## Table of volume per atom and density for crystals of space group Fd-3m

We ran PBE calculations in VASP for 10 crystals of space group Fd-3m. The table shows the resulting volume per atom and density. Mean atomic masses were not calculated. They were taken from the formulas.

| crystal | mean atomic mass (u) | volume per atom (Å³) | density (g/cm³) |
|---|---|---|---|
| SnTe2 | 124.64 | 33.8 | 6.124 |
| Ir3O4 | 91.52 | 12.4 | 12.245 |
| SrSnSe2 | 91.07 | 30.0 | 5.040 |
| CsSbP2 | 79.15 | 47.8 | 2.748 |
| Co3Se4 | 70.38 | 17.0 | 6.863 |
| CsOs2O6 | 67.71 | 15.1 | 7.454 |
| RbSbP2 | 67.29 | 47.7 | 2.345 |
| Ta2Cd2O7 | 63.52 | 13.2 | 7.985 |
| LiIn | 60.88 | 20.5 | 4.928 |
| KSbP2 | 55.70 | 47.5 | 1.946 |

On the whole, the volume per atom is smaller in crystals whose density is higher. The tendency does not hold for SnTe2 compared with LiIn. SnTe2 has the higher density, 6.124 g/cm³ against 4.928 g/cm³. Its volume per atom of 33.8 Å³ is still larger than the 20.5 Å³ of LiIn.

Density is the mean atomic mass divided by the volume per atom. For SnTe2, the volume per atom is larger than for LiIn. But the mean atomic mass is also larger: 124.64 u against 60.88 u. That difference in mass is why SnTe2 ends up denser. The volume per atom ranges from 12.4 Å³ for Ir3O4 to 47.8 Å³ for CsSbP2.